# Table of maximum gap near the Fermi level and maximum atomic spin moment for point defects in crystals that contain magnesium

7 point defects in crystals that contain magnesium were calculated with LDA in SIESTA. The table gives their maximum gap near the Fermi level and maximum atomic spin moment.

<table>
<tr><th>crystal</th><th>crystal structure</th><th>defect</th><th>max. gap near the Fermi level (eV)</th><th>max. spin moment of an atom (μB)</th></tr>
<tr><td>Mg4I3Br5</td><td>–</td><td>16.7% S, sheet</td><td>3.740</td><td>0.600</td></tr>
<tr><td>MgGaInO4</td><td>R3m</td><td>Ga vacancy, cell of 27 atoms</td><td>2.059</td><td>0.587</td></tr>
<tr><td>Mg3ZnCd2Se6</td><td>Cm</td><td>5.56% P</td><td>1.379</td><td>0.403</td></tr>
<tr><td>Mg4TeSe3</td><td>P-43m</td><td>As-doped, cell of 32 atoms</td><td>1.591</td><td>0.470</td></tr>
<tr><td>MgTe</td><td>P6_422</td><td>Mg vacancy, cell of 23 atoms</td><td>1.650</td><td>0.001</td></tr>
<tr><td>Mg4GeSnO8</td><td>P3m1</td><td>Ag-doped, cell of 28 atoms</td><td>0.698</td><td>0.469</td></tr>
<tr><td>Mg5ZnO6</td><td>P2/m</td><td>8.33% N</td><td>3.072</td><td>0.489</td></tr>
</table>

Of all entries, Mg4I3Br5 with 16.7% S reaches the largest maximum gap near the Fermi level (3.740 eV), while Ag-doped Mg4GeSnO8 has the smallest (0.698 eV). A larger maximum atomic spin moment tends to go with a larger maximum gap near the Fermi level in this set. The trend breaks for Ag-doped Mg4GeSnO8 and the Mg vacancy in MgTe. Although the maximum atomic spin moment of Ag-doped Mg4GeSnO8 is larger, at 0.469 μB against 0.001 μB, its maximum gap near the Fermi level of 0.698 eV is smaller than the 1.650 eV of the Mg vacancy in MgTe.